### Calculated electron affinity, ionisation energy and band gap for films that contain oxygen

So what we're looking at is electron affinity, ionisation energy and band gap for 9 films that contain oxygen, all calculated with rSCAN in VASP. Just so it's clear, the relaxation of the structures was done earlier, with PBE.

```
crystal        crystal structure                   film  electron affinity (eV)  ionisation energy (eV)  band gap (eV)
In2Si2O7(110)               C2/m                 15.7 Å                    4.92                    7.65          2.735
BaWO4(001)                I4_1/a                  9.7 Å                    2.51                    7.33          4.824
ZrTiO4(100)                    –  8 Å, O at the surface                    3.92                    7.19          3.276
LiBO2(110)                 I-42d                  7.4 Å                    0.69                    6.90          6.206
SrSnO3(001)                 Pnma                 11.6 Å                    4.61                    6.25          1.633
Y2O3(010)                   Pbcn                 11.6 Å                    2.37                    5.67          3.308
MgO(10-10)              P6_3/mmc                 15.2 Å                    1.96                    5.58          3.620
PrClO(100)                P4/nmm                  4.0 Å                    4.25                    5.32          1.066
MgZnO2(11-20)               R-3m                  9.1 Å                    3.59                    5.13          1.538
```

Among these crystals, LiBO2(110) has the largest band gap, 6.206 eV, while PrClO(100) has the smallest, 1.066 eV. A crystal with a larger band gap here usually has a smaller electron affinity, though it isn't a strict rule. Against the trend, In2Si2O7(110) has a larger band gap than PrClO(100), 2.735 eV against 1.066 eV, and an electron affinity that is larger, 4.92 eV against 4.25 eV.